A table of density and elastic constant C12 for crystals of space group R-3m that contain copper

Each row of the table is one of 15 crystals of space group R-3m that contain copper. The density and elastic constant C12 are given for each. The calculations used PET-OMat-S and were run in UPET 0.3.1.

```
crystal	density (g/cm³)	C12 (GPa)
Ga2CuPt4Re	16.12	186.39
Ta7Cu6	13.88	150.72
Cu5Pt2	12.76	122.26
Cu6Pt	10.88	110.56
Cu3Pd2	10.01	104.74
Cu4Ru	9.53	128.96
CoNi2Cu	9.04	124.88
NiCu4	9.02	112.39
Co3Ni3Cu2	8.95	146.45
Ni3Cu3Si2	7.76	144.67
CoCu5	7.45	97.86
Cu4GeTe5	7.41	49.80
CuPdGe4	7.07	86.05
AlGaCu	5.48	63.83
Al4CuRu	4.54	82.28
```

Which crystal has the highest density? It is Ga2CuPt4Re, at 16.12 g/cm³. The lowest belongs to Al4CuRu, at 4.54 g/cm³. A rough rule holds in this set. A higher elastic constant C12 tends to come with a higher density. Treat it as a tendency only. Not every pair follows the trend. For Co3Ni3Cu2 the elastic constant C12 is 146.45 GPa and the density is 8.95 g/cm³. For Cu6Pt they are 110.56 GPa and 10.88 g/cm³. So Co3Ni3Cu2 has the higher elastic constant C12, but its density is lower. Look at the 3 crystals that contain platinum. On average their density is 13.25 g/cm³. For all the others it is 8.35 g/cm³.